**Crystals that contain scandium: longitudinal speed of sound, effective electron mass and elastic constant C44**

I calculated the longitudinal speed of sound, effective electron mass and elastic constant C44 for 20 crystals that contain scandium with PBEsol, using the unnamed code, and list the results below.

```
crystal               structure  longitudinal speed of sound (km/s)  electron mass (mₑ)  C44 (GPa)
ScAlO3         cubic perovskite                                9.70                0.59      129.8
ScAl2GaO6                    R3                                8.84                0.44      102.7
ScZrTaO6                 P4_2nm                                7.32                1.37       93.1
Sc2Ga5InN8                P-42m                                6.82                0.24       91.0
ScAl2InN4                 P-42m                                7.60                0.27       90.7
Ba2ScSbO6                P4/mmm                                6.45                0.36       87.7
Sr2ScNbO6                 Fm-3m                                7.52                0.57       82.6
YSc2Ga2N5                  R-3m                                7.45                0.39       80.1
YScGaN3                    P3m1                                7.19                0.35       80.0
Y3ScGa4In4N12              P3m1                                6.16                0.17       77.3
ScPtSb             half-Heusler                                4.62                1.14       67.3
ScAlBi2O6                    R3                                5.48                1.11       54.8
ScIn3N4                    P3m1                                5.82                0.11       47.8
Y3ScIn4B4N12               P3m1                                5.23                0.60       44.6
LiScCo4Se8                F-43m                                4.49                0.47       32.9
ScGaCu2O4                 P-3m1                                6.43                0.48       24.4
ScAgS2                     P3m1                                4.92                0.82       13.9
ScCuTe2                   I-42d                                3.44                1.52        8.9
BaSc2B2O7                   R32                                5.82                0.63        7.2
ScZnAsSe                    R3m                                4.08                0.18        6.2
```

The longitudinal speed of sound is highest for ScAlO3 and lowest for ScCuTe2. Crystals with a higher longitudinal speed of sound mostly have a higher elastic constant C44 as well. ScGaCu2O4 and ScPtSb go against this: ScGaCu2O4 has the higher longitudinal speed of sound of the two (6.43 km/s against 4.62 km/s), yet its elastic constant C44 is lower (24.4 GPa against 67.3 GPa). Averaged over the 4 crystals that contain aluminium, the longitudinal speed of sound is 7.90 km/s. For the rest it is 5.86 km/s. With longitudinal speed of sound values of 6.45 km/s and 6.43 km/s, Ba2ScSbO6 and ScGaCu2O4 are almost equal in this respect, yet their elastic constant C44 differs clearly: 87.7 GPa against 24.4 GPa. I cannot tell from these calculations whether every crystal listed can be made, and some are known only on paper.